Effective electron mass, effective hole mass and band gap of crystals that contain selenium

Here we collect 8 crystals that contain selenium. For each, the effective electron mass, effective hole mass and band gap were calculated with RPBE+D3, using GPAW. The crystal structures were not relaxed with the same method. That step had already been done with PBE+D3(BJ).

```
crystal	structure	electron mass (mₑ)	hole mass (mₑ)	band gap (eV)
Ga2In2TeSe3	P3m1	0.08	0.1	0.346
In4Se3S	Pmn2_1	0.10	0.2	0.596
GaInSe2	C2/m	0.19	0.3	0.741
Ga4In4Se5S3	P3m1	0.14	0.3	0.691
Ga8Se5S3	P3m1	0.16	0.3	1.159
Ga8SeS7	P3m1	0.61	0.4	1.553
Sb2Se3	Pnma	0.18	0.4	0.822
Al8Se5S3	P3m1	0.80	0.5	1.331
```

Crystals with a larger effective electron mass mostly have a larger effective hole mass as well, although this is a tendency rather than a strict rule. Not every pair follows this. Although GaInSe2 has a larger effective electron mass than Sb2Se3 (0.19 mₑ against 0.18 mₑ), its effective hole mass is smaller (0.3 mₑ against 0.4 mₑ).

The effective electron mass ranges from 0.08 mₑ for Ga2In2TeSe3 up to 0.80 mₑ for Al8Se5S3. The 4 crystals that contain indium have a mean effective electron mass of 0.13 mₑ, while the others have a mean of 0.44 mₑ.